**Table of minimum optical phonon frequency, mean nearest-neighbour distance and maximum zone-centre phonon frequency without LO shift for crystals that contain carbon**

This exercise uses 8 crystals that contain carbon. Their minimum optical phonon frequency, mean nearest-neighbour distance and maximum zone-centre phonon frequency without LO shift come from calculations with optB86b-vdW in VASP.

\begin{tabular}{lrrrr}
\hline
crystal & structure & min. optical phonon at Γ (cm⁻¹) & mean nearest-neighbour distance (Å) & max. phonon at Γ, no LO shift (cm⁻¹) \\
\hline
CO2 & Cmce & 64 & 1.1751 & 2348 \\
SiSn3C4 & P-43m & 137 & 2.0295 & 682 \\
Al2CS & R3m & 146 & 2.0393 & 724 \\
TaC & P6\_3/mmc & 172 & 2.1398 & 703 \\
Ru3GaC & Pm-3m & -73 & 2.1680 & 570 \\
InC & P6\_3/mmc & 63 & 2.2289 & 481 \\
TaNbC2 & P4/mmm & 177 & 2.2402 & 604 \\
Re3SnC & Pm-3m & -125 & 2.2465 & 612 \\
\hline
\end{tabular}

The maximum zone-centre phonon frequency without LO shift and the mean nearest-neighbour distance mostly move in opposite ways. A crystal with a higher maximum zone-centre phonon frequency without LO shift usually has a smaller mean nearest-neighbour distance. The trend has exceptions. One is Re3SnC. Its maximum zone-centre phonon frequency without LO shift is 612 cm⁻¹, above the 570 cm⁻¹ of Ru3GaC. But its mean nearest-neighbour distance, 2.2465 Å, is larger than the 2.1680 Å of Ru3GaC. Re3SnC has the largest mean nearest-neighbour distance in the table, 2.2465 Å. The smallest mean nearest-neighbour distance belongs to CO2, with 1.1751 Å. A minus sign in the frequency column marks an imaginary frequency. The table contains at least one such entry. This tells us that the structure is not stable in this form.